This table gives the minimum direct gap, mean nearest-neighbour distance and density of 15 crystals that contain lithium. The values are results of calculations with PBE in Quantum ESPRESSO.

| crystal | structure | minimum direct gap (eV) | mean nearest-neighbour distance (Å) | density (g/cm³) |
|---|---|---|---|---|
| SrLi8CdB4O12 | P2/m | 3.58 | 1.65 | 2.97 |
| Li2MgSi2O6 | R-3 | 3.84 | 1.72 | 2.71 |
| LiNb2HO6 | R3 | 3.27 | 1.75 | 4.83 |
| Li3VO4 | Pmn2_1 | 4.03 | 1.82 | 2.59 |
| Li2NbSbO6 | R-3 | 3.14 | 1.98 | 4.98 |
| Li2MgNb2O7 | I4/mmm | 2.12 | 2.03 | 3.95 |
| NaLi7O4 | P-43m | 4.44 | 2.04 | 2.06 |
| KLiTa2O6 | R32 | 2.60 | 2.09 | 6.82 |
| LiTaO3 | cubic perovskite | 3.16 | 2.14 | 6.31 |
| Li2ClF | P4/mmm | 6.62 | 2.32 | 2.14 |
| LiCl | wurtzite | 5.93 | 2.39 | 1.68 |
| LiCuBrCl | R3m | 1.38 | 2.39 | 3.45 |
| LiCl | NiAs type | 6.23 | 2.57 | 2.07 |
| SrLi4Se2Br2 | P4/mmm | 2.72 | 2.64 | 3.07 |
| LiAu2SbI6 | P4/m | 0.23 | 2.97 | 5.55 |

Among these crystals, the density of KLiTa2O6 is highest, namely 6.82 g/cm³. That of LiCl (wurtzite) is lowest, namely 1.68 g/cm³. The minimum direct gap and the density tend to move in opposite directions. Where the minimum direct gap is larger, the density is mostly lower. Compare LiTaO3 and LiCuBrCl. The minimum direct gap of LiTaO3 is larger, at 3.16 eV against 1.38 eV. Yet its density is higher: 6.31 g/cm³ against 3.45 g/cm³. The mean density is 2.33 g/cm³ among the 4 crystals that contain chlorine. It is 4.17 g/cm³ among all other entries. PBE usually gives volumes slightly larger than measured. Densities are therefore slightly too low.